We have now calculated the band gaps for 12 crystals of space group R-3m that contain oxygen, using r2SCAN in VASP 6.6.1, and the results are collected in the table. The crystal structures were relaxed beforehand with LDA. The mean atomic mass is given by the formula of each crystal and is not an output of the calculations. As a caveat, this kind of calculation does not show which of these crystals can be made, and some exist only on paper.

| crystal | mean atomic mass (u) | band gap (eV) |
|---|---|---|
| MgZnO2 | 30 | 3.585 |
| V2CO | 32 | 0.000 |
| Fe2CO | 35 | 0.000 |
| Na2CdSe2O6 | 37 | 4.388 |
| K2CdSe2O6 | 40 | 4.617 |
| Rb2CdSe2O6 | 49 | 4.732 |
| CoPdO2 | 49 | 0.000 |
| Mg3CdPb2O8 | 52 | 0.184 |
| Mo2P2O | 54 | 0.000 |
| Cs2CdSe2O6 | 57 | 4.672 |
| MgCd3Pb2O8 | 65 | 0.000 |
| AgBiO2 | 87 | 1.042 |

The band gap and the mean atomic mass don't seem to be connected in any clear way here.